We calculated the effective electron mass, minimum direct gap and effective hole mass of 12 crystals that contain lanthanum with LDA, using FLEUR, and collect the results in the table below. The structures entering the calculations were taken from an earlier relaxation with PBEsol. The mean atomic mass is included for reference and is fixed by the formula, independent of the calculations.

```
crystal,mean atomic mass (u),electron mass (mₑ),minimum direct gap (eV),hole mass (mₑ)
La2ZrZnO6 (R-3),53.0,1.958,3.7,0.9
SrLaInO4 (I4mm),57.9,0.727,3.6,0.7
NaLaSO (P4/nmm),52.5,0.463,3.1,0.7
KLaS2 (R-3m),60.5,0.657,2.7,0.7
La2HfPbO6 (R-3),76.0,1.772,2.6,0.9
KLaTe2 (R-3m),108.3,0.539,2.0,0.5
LaNbPb2O6 (Fm-3m),74.2,0.280,1.5,0.5
NaLaMg4P4 (P2/m),38.3,0.419,0.9,0.4
NaLaMg4As4 (P2/m),55.9,0.363,0.9,0.3
LaAlInN3 (P3m1),53.8,0.458,0.6,0.6
NaLaMg4Sb4 (P2/m),74.6,0.316,0.5,0.2
NaLaMg4Bi4 (P2/m),109.5,0.157,0.5,0.3
```

Of all entries, the effective electron mass is largest for La2ZrZnO6, at 1.958 mₑ, and smallest for NaLaMg4Bi4, at 0.157 mₑ. A larger effective electron mass is, for most of the crystals, accompanied by a larger effective hole mass. Comparing NaLaMg4As4 and LaNbPb2O6 shows a deviation from this behaviour, since NaLaMg4As4 combines a larger effective electron mass (0.363 mₑ against 0.280 mₑ) with an effective hole mass that is smaller (0.3 mₑ against 0.5 mₑ). A mean effective electron mass of 1.040 mₑ is found for the 5 crystals that contain oxygen, and one of 0.416 mₑ for all others. Each step down the group in the series NaLaMg4P4 0.419 mₑ, NaLaMg4As4 0.363 mₑ, NaLaMg4Sb4 0.316 mₑ, NaLaMg4Bi4 0.157 mₑ is accompanied by a decrease in the effective electron mass.

The calculations leave open whether all of the crystals considered can be made, as some of them exist only on paper.